## Point defects in crystals that contain oxygen and their maximum atomic spin moment and density of states near the Fermi level

Below are the maximum atomic spin moment and density of states near the Fermi level of 6 point defects in crystals that contain oxygen. All values were calculated with AM05 using SIESTA. The crystal structures were relaxed beforehand with PBEsol.

```
crystal	crystal structure	defect	max. spin moment of an atom (μB)	DOS within 0.4 eV of the Fermi level (states/eV per atom)
KLaTaFeO6	P4mm	O vacancy (site 2 of 4), cell of 29 atoms	3.629	0.282
Mg6ZnCrO8	P4/mmm	O vacancy (next to 2 Cr and 4 Mg), cell of 31 atoms	3.474	0.065
ScMnAsO	P4/nmm	Cd-doped, cell of 32 atoms	1.819	0.401
Al2NiO4	spinel	Zn-doped, cell of 28 atoms	1.598	0.350
VO2	P4_2/mnm	O vacancy, cell of 23 atoms	1.281	0.576
V2O3	R-3c	F-doped, cell of 40 atoms	1.215	0.567
```

On the whole, the density of states near the Fermi level goes down as the maximum atomic spin moment goes up, although some crystals may not fit the trend. The trend does not hold for the O vacancy in KLaTaFeO6 compared with the O vacancy in Mg6ZnCrO8. With 3.629 μB against 3.474 μB, the O vacancy in KLaTaFeO6 has the larger maximum atomic spin moment, but its density of states near the Fermi level of 0.282 states/eV per atom is higher than that of the O vacancy in Mg6ZnCrO8, which is 0.065 states/eV per atom. At the top end of the maximum atomic spin moment column is the O vacancy in KLaTaFeO6 (3.629 μB), and at the bottom end is F-doped V2O3 (1.215 μB).